Computed band gap and electron affinity for single layers

For 6 single layers, we calculate the band gap and electron affinity with r2SCAN+rVV10, running the calculations in VASP, and collect the results in the table below. The structures come from an earlier relaxation with HSE06+D3.

```
crystal,band gap (eV),electron affinity (eV)
Al2Si4O11,5.07,2.202
MgPSe3,2.50,3.734
AlIn2Se3,2.40,3.817
As2Te2S,1.11,3.877
YSiTe3,1.28,4.669
ScSiTe3,0.89,4.729
```

The electron affinity ranges from 2.202 eV for Al2Si4O11 up to 4.729 eV for ScSiTe3. Where the band gap is larger, the electron affinity tends to be smaller. The trend does not hold for YSiTe3 and As2Te2S. The band gap of YSiTe3 (1.28 eV) exceeds that of As2Te2S (1.11 eV), while the electron affinity of YSiTe3 (4.669 eV) is larger than the 3.877 eV of As2Te2S. Among the crystals, 3 contain tellurium. Their mean electron affinity is 4.425 eV, against 3.251 eV for all the others.